Computed minimum direct gap, ionisation energy and electron affinity for films with (10-10) faces

The table lists the minimum direct gap, ionisation energy and electron affinity of 9 films with (10-10) faces, calculated with PBEsol in VASP 6.6.1.

```
crystal          crystal structure                     film  minimum direct gap (eV)  ionisation energy (eV)  electron affinity (eV)
In3Sb2As(10-10)                  –  12 Å, As at the surface                     0.51                     4.8                    4.31
Cd4TeSe3(10-10)                  –  15 Å, Te at the surface                     0.58                     5.1                    4.51
In6PN5(10-10)                 P31m                    5.5 Å                     0.80                     5.2                    4.43
ZnTe(10-10)                 P6_422                    9.9 Å                     0.93                     4.8                    3.93
Ga3As2P(10-10)              P6_3mc                    6.8 Å                     1.05                     5.0                    3.95
HgS(10-10)                  P3_221                   11.9 Å                     1.57                     5.9                    4.39
AlN(10-10)                P6_3/mmc                   11.4 Å                     1.89                     4.7                    2.84
MgO(10-10)                       –  12 Å, Mg at the surface                     3.08                     5.3                    2.19
BeO(10-10)                wurtzite                    9.3 Å                     5.80                     7.1                    1.36
```

The electron affinity and the minimum direct gap tend to run in opposite directions: a larger electron affinity usually comes with a smaller minimum direct gap. In6PN5(10-10) and In3Sb2As(10-10) run against this tendency. The electron affinity is 4.43 eV for In6PN5(10-10) and 4.31 eV for In3Sb2As(10-10), but the minimum direct gap of In6PN5(10-10), 0.80 eV, is larger than that of In3Sb2As(10-10), 0.51 eV. The comparison of HgS(10-10) with ZnTe(10-10) likewise departs from the trend: with a larger electron affinity of 4.39 eV against 3.93 eV, HgS(10-10) still has a larger minimum direct gap, 1.57 eV compared with 0.93 eV. The minimum direct gap ranges from 0.51 eV for In3Sb2As(10-10) to 5.80 eV for BeO(10-10).